Here the calculated ionisation energy and electron affinity are shown for 20 single layers that contain selenium. The values come from LDA calculations carried out in GPAW 26.7.0. Before these calculations, the structures had been relaxed with a different method, PBE.

\begin{tabular}{lrr}
\hline
crystal & ionisation energy (eV) & electron affinity (eV) \\
\hline
WTeSe & 5.104 & 3.934 \\
WMoSe4 & 5.470 & 4.016 \\
WMoSe2S2 & 5.736 & 4.268 \\
BiSb3Te4Se2 & 5.381 & 4.792 \\
Bi6Te6SeS2 & 5.694 & 4.899 \\
Sc2BiSbTe4Se2 & 5.558 & 4.931 \\
Bi2Te2Se & 5.690 & 4.937 \\
Bi2As4Te3Se6 & 5.772 & 5.150 \\
ZrHf2TeSe4S & 5.323 & 5.232 \\
TiMoTe2Se2 & 5.335 & 5.265 \\
ZrHf2TeSe3S2 & 5.413 & 5.287 \\
Bi5SbSe9 & 6.062 & 5.425 \\
InSbSe3 & 5.609 & 5.470 \\
BiSbSeS2 & 6.027 & 5.522 \\
Bi2Sb2Se3S3 & 6.021 & 5.546 \\
ZrTeSe & 6.066 & 5.618 \\
MnPtSe2S2 & 5.862 & 5.622 \\
SnSeS & 6.344 & 5.640 \\
TiTeSe & 5.732 & 5.640 \\
SiGeSn2Se8 & 5.972 & 5.862 \\
\hline
\end{tabular}

Across most of the table, the crystals with a larger electron affinity are also the ones with a higher ionisation energy. WMoSe2S2 and TiMoTe2Se2 are one counterexample. The electron affinity of TiMoTe2Se2 (5.265 eV) is larger than that of WMoSe2S2 (4.268 eV), but the ionisation energy of TiMoTe2Se2 (5.335 eV) is lower than that of WMoSe2S2 (5.736 eV). The electron affinity ranges from 3.934 eV for WTeSe to 5.862 eV for SiGeSn2Se8.